### Band gap, formation energy and lattice parameter a in crystals of space group Fm-3m, calculated values

The table lists the band gap, formation energy and lattice parameter a of 16 crystals of space group Fm-3m, calculated with r2SCAN+D3(BJ)-ATM in the unnamed code.

\begin{tabular}{lrrr}
\hline
crystal & band gap (eV) & formation energy (eV/atom) & a (Å) \\
\hline
Sr2TaAlO6 & 4.2 & -3.42 & 7.77 \\
Sr2NbAlO6 & 3.5 & -3.34 & 7.77 \\
Sr2NbGaO6 & 3.8 & -3.02 & 7.88 \\
Ba2TaAlO6 & 4.1 & -3.34 & 7.96 \\
K2TaNbO6 & 2.3 & -2.88 & 7.97 \\
Ca2ScTaO6 & 3.7 & -3.40 & 7.99 \\
K2NaAlF6 & 8.3 & -3.50 & 8.05 \\
K2TaBiO6 & 1.2 & -2.12 & 8.13 \\
Sr2NbInO6 & 4.2 & -2.90 & 8.16 \\
Ba2ScTaO6 & 3.6 & -3.55 & 8.22 \\
NaLaZr2O6 & 3.1 & -3.36 & 8.22 \\
Ba2TaBiO6 & 3.0 & -2.79 & 8.59 \\
Sr2LaNbO6 & 3.6 & -3.18 & 8.59 \\
Cs2SiF6 & 8.2 & -3.45 & 8.83 \\
Cs2SnF6 & 6.8 & -3.02 & 9.10 \\
Cs2PtBr6 & 1.5 & -1.42 & 10.68 \\
\hline
\end{tabular}

No clear link between the lattice parameter a and the formation energy appears in these data. A mean lattice parameter a of 9.54 Å holds for the 3 crystals that contain caesium, and one of 8.10 Å for the others. Down one group of the periodic table, the lattice parameter a rises at every step: Sr2NbAlO6 7.77 Å, Sr2NbGaO6 7.88 Å, Sr2NbInO6 8.16 Å. The lattice parameter a hardly separates K2TaBiO6 from NaLaZr2O6 (8.13 Å against 8.22 Å), while the formation energy does (−2.12 eV/atom against −3.36 eV/atom).